This table gathers calculated values of the outward shift of the neighbours, defect formation energy and maximum shift of a host atom for 11 point defects in crystals that contain beryllium. All of them come from PBE calculations run in VASP.

| crystal | crystal structure | defect | mean outward shift of neighbours (Å) | defect formation energy (eV) | max. shift of a host atom (Å) |
|---|---|---|---|---|---|
| ZnBe3O4 | Amm2 | Be vacancy (site 2 of 2), cell of 31 atoms | 0.31 | 7.6 | 0.3 |
| ZnBeS2 | P3m1 | S-on-Be antisite, −3% biaxial strain in the (0001) plane, cell of 36 atoms | 0.28 | 4.7 | 0.3 |
| MgBe3O4 | Cm | Mg-on-Be antisite (site 3 of 3), cell of 32 atoms | 0.18 | 0.6 | 0.2 |
| MgBeO2 | P3m1 | O vacancy (next to 3 Be and 1 Mg), cell of 35 atoms | 0.13 | 6.2 | 0.3 |
| ZnBeO2 | P3m1 | O vacancy (next to 3 Be and 1 Zn), cell of 35 atoms | 0.11 | 5.0 | 0.4 |
| BeCdSi2P4 | I-4 | Si-on-Be antisite, cell of 32 atoms | 0.06 | 2.1 | 0.1 |
| Be4CdSe4S | Imm2 | Be vacancy (next to 4 Se), cell of 29 atoms | 0.03 | 3.4 | 0.2 |
| TiBe12 | I4/mmm | Be vacancy (14-fold site), cell of 51 atoms | 0.02 | 1.5 | 0.1 |
| HfBe5 | P6/mmm | Be vacancy (8-fold site), cell of 53 atoms | 0.01 | 2.5 | 0.1 |
| Be4NiSi | F-43m | Be-on-Si antisite, cell of 24 atoms | −0.01 | −1.0 | 0.0 |
| ZnBeSe2 | P3m1 | Be-on-Zn antisite, cell of 36 atoms | −0.17 | −0.3 | 0.2 |

The two properties tend to move together: where the maximum shift of a host atom is larger, the defect formation energy is usually higher too. The comparison between the Mg-on-Be antisite in MgBe3O4 and the Be vacancy in HfBe5 departs from this pattern, since the Mg-on-Be antisite in MgBe3O4 has the larger maximum shift of a host atom, 0.2 Å against 0.1 Å, while its defect formation energy is lower, 0.6 eV against 2.5 eV. Likewise, the Be-on-Zn antisite in ZnBeSe2 has a larger maximum shift of a host atom than the Si-on-Be antisite in BeCdSi2P4 (0.2 Å against 0.1 Å), and still the defect formation energy of the Be-on-Zn antisite in ZnBeSe2 is lower, with −0.3 eV compared with 2.1 eV. The 4 crystals that contain oxygen have a mean defect formation energy of 4.8 eV, while the remaining crystals average 1.8 eV. Among all entries, the Be vacancy in ZnBe3O4 shows the highest defect formation energy and the Be-on-Si antisite in Be4NiSi the lowest defect formation energy, with values of 7.6 eV and −1.0 eV respectively. Each defect is neutral, and its energy is for atoms exchanged with the pure elements.